Lattice parameter c and effective hole mass for crystals of space group Cm that contain phosphorus

The lattice parameter c and effective hole mass of 7 crystals of space group Cm that contain phosphorus were calculated with PW91 in SIESTA and are listed below.

| crystal | c (Å) | hole mass (mₑ) |
|---|---|---|
| Al2Ga2AsP3 | 6.852 | 0.210 |
| Al4As3P | 6.970 | 0.258 |
| Ga4As3P | 6.993 | 0.070 |
| Al2GaInAsP3 | 6.996 | 0.206 |
| Al2In2AsP3 | 7.107 | 0.197 |
| Al4Ga2As5P | 9.633 | 0.232 |
| Al4In2As5P | 9.848 | 0.213 |

Range of the lattice parameter c: from 6.852 Å for Al2Ga2AsP3 to 9.848 Å for Al4In2As5P. There is no clear relation between the effective hole mass and the lattice parameter c of these crystals. Similar effective hole mass, different lattice parameter c: Al2Ga2AsP3 has 0.210 mₑ and 6.852 Å, Al4In2As5P has 0.213 mₑ and 9.848 Å. It remains open from these calculations whether all of these crystals can be made. Some of them are known only on paper.